**Calculated work function and density of states near the Fermi level for films with (10-10) faces**

The table lists work function and density of states near the Fermi level for 8 films with (10-10) faces, calculated with r2SCAN in VASP. The crystal structures were relaxed beforehand with LDA.

| crystal | crystal structure | film | work function (eV) | DOS within 0.2 eV of the Fermi level (states/eV per atom) |
|---|---|---|---|---|
| ScRuGe(10-10) | P-62m | 5.9 Å | 3.887 | 0.8 |
| CoPd(10-10) | P-3m1 | 9.1 Å | 4.891 | 0.7 |
| Al5W(10-10) | P6_322 | 4.2 Å | 4.571 | 0.7 |
| CuSn(10-10) | NiAs type | 3.5 Å | 4.364 | 0.5 |
| YMgGa(10-10) | P-62m | 18.5 Å | 3.292 | 0.5 |
| Hf2CN(10-10) | P-3m1 | 10.9 Å | 3.479 | 0.4 |
| TiO(10-10) | P-62m | 15.6 Å | 3.898 | 0.3 |
| MnPdGe(10-10) | P-62m | 16.0 Å | 4.446 | 0.3 |

Density of states near the Fermi level and work function do not follow each other in any evident way here. Of all entries, CoPd(10-10) has the largest work function, 4.891 eV, and YMgGa(10-10) the smallest, 3.292 eV.